# Calculated density of states near the Fermi level, change in volume per atom and substitution energy of point defects in crystals that contain nitrogen

This table covers 8 point defects in crystals that contain nitrogen. For each crystal it gives the density of states near the Fermi level, change in volume per atom and substitution energy. The values come from calculations with PBEsol, run in the unnamed code.

| crystal | crystal structure | defect | DOS within 0.4 eV of the Fermi level (states/eV per atom) | change in volume (%) | substitution energy (eV) |
|---|---|---|---|---|---|
| Ta3CN2 | R32 | Bi-doped, cell of 24 atoms | 0.3 | 3.577 | 5.979 |
| Zr2InN | P6_3/mmc | P-doped, cell of 32 atoms | 0.4 | 2.877 | 2.007 |
| AlGaPN | R3m | Ge-doped, cell of 28 atoms | 0.1 | 2.082 | 1.203 |
| ZrTiN2 | P2/m | B-doped, cell of 32 atoms | 0.4 | 1.150 | 2.667 |
| ScN | rock salt | Y-doped, cell of 54 atoms | 0.0 | 1.113 | 1.009 |
| TaNbN2 | P-6 | H-doped, cell of 36 atoms | 0.2 | -0.295 | 3.399 |
| MoN | WC type | V-doped, cell of 36 atoms | 0.5 | -0.821 | -1.889 |
| W3Mo2N5 | Cm | Cr-doped, cell of 30 atoms | 0.5 | -0.981 | -1.052 |

Crystals with a larger change in volume per atom mostly have a higher substitution energy as well. Ge-doped AlGaPN and H-doped TaNbN2 form an exception. Ge-doped AlGaPN has the larger change in volume per atom of the two, with 2.082 % against -0.295 %. Its substitution energy, however, is lower, with 1.203 eV against 3.399 eV. The change in volume per atom ranges from -0.981 % for Cr-doped W3Mo2N5 to 3.577 % for Bi-doped Ta3CN2.